## Computed effective electron mass and band gap for crystals that contain oxygen

The 8 crystals that contain oxygen in the table were treated with PBEsol+SOC in VASP, and their effective electron mass and band gap are given as calculated. Geometries come from a separate, earlier relaxation with PBEsol. The mean atomic mass requires no calculation, since the formula alone fixes it.

```
crystal  structure  electron mass (mₑ)  band gap (eV)  mean atomic mass (u)
SnO2        rutile                0.18            0.9                  50.2
GdInO3        P3m1                0.27            1.6                  64.0
GdInO3       P-3m1                0.31            1.3                  64.0
LaCO          C2/m                1.46            2.9                  55.6
LaSbO3         R3m                0.80            3.5                  61.7
ScSbO3         R3m                0.60            3.3                  42.9
Zr3HfO8      P-4m2                0.81            4.1                  48.3
YCO           C2/m                0.78            2.9                  39.0
```

- The band gap ranges from 0.9 eV for SnO2 to 4.1 eV for Zr3HfO8.
- Ordered by effective electron mass, the crystals fall roughly into the same order of band gap.
- LaCO is an exception: its effective electron mass is larger than that of LaSbO3 (1.46 mₑ against 0.80 mₑ), yet its band gap is smaller (2.9 eV against 3.5 eV).